Crystals that contain lanthanum: formation energy, density, band gap and mean nearest-neighbour distance

All values in this table were calculated with MS2, using VASP 6.6.1. It covers the formation energy, density, band gap and mean nearest-neighbour distance of 12 crystals that contain lanthanum.

| crystal | structure | formation energy (eV/atom) | density (g/cm³) | band gap (eV) | mean nearest-neighbour distance (Å) |
|---|---|---|---|---|---|
| NaLaTi2O6 | I-42m | -3.2302 | 5.10 | 2.46 | 2.0625 |
| KLaTi2O6 | I-42m | -3.2214 | 5.16 | 2.31 | 2.0901 |
| KLaZrTiO6 | I-4 | -3.2906 | 5.34 | 2.98 | 2.1089 |
| KLaZr2O6 | I-42m | -3.3783 | 5.48 | 4.01 | 2.2006 |
| LaYO3 | R-3c | -3.6273 | 5.98 | 4.73 | 2.2532 |
| LaYO3 | P3m1 | -3.6476 | 6.17 | 4.28 | 2.3222 |
| LaGa6 | Pm-3m | 0.2488 | 4.73 | 0.00 | 2.5357 |
| La2Br3Cl3 | P-6 | -2.3921 | 4.49 | 4.04 | 3.0109 |
| CsLaS2 | R-3m | -2.0261 | 4.28 | 2.78 | 3.0731 |
| LaBr3 | P6_3/m | -2.2193 | 4.99 | 3.69 | 3.0937 |
| LaMg2 | cubic Laves | -0.1289 | 3.75 | 0.00 | 3.2632 |
| Ca2La | cubic Laves | 0.2968 | 2.79 | 0.00 | 3.7931 |

In most cases, the crystals with the higher density showed the lower formation energy. Against the tendency, LaGa6 shows a higher density than CsLaS2 (4.73 g/cm³ vs. 4.28 g/cm³), while its formation energy is higher (0.2488 eV/atom vs. -2.0261 eV/atom). Of all entries, LaYO3 (P3m1) had the highest density (6.17 g/cm³) and Ca2La the lowest (2.79 g/cm³). Averaged over the 6 crystals that contain oxygen, the density was 5.54 g/cm³. For the rest it was 4.17 g/cm³.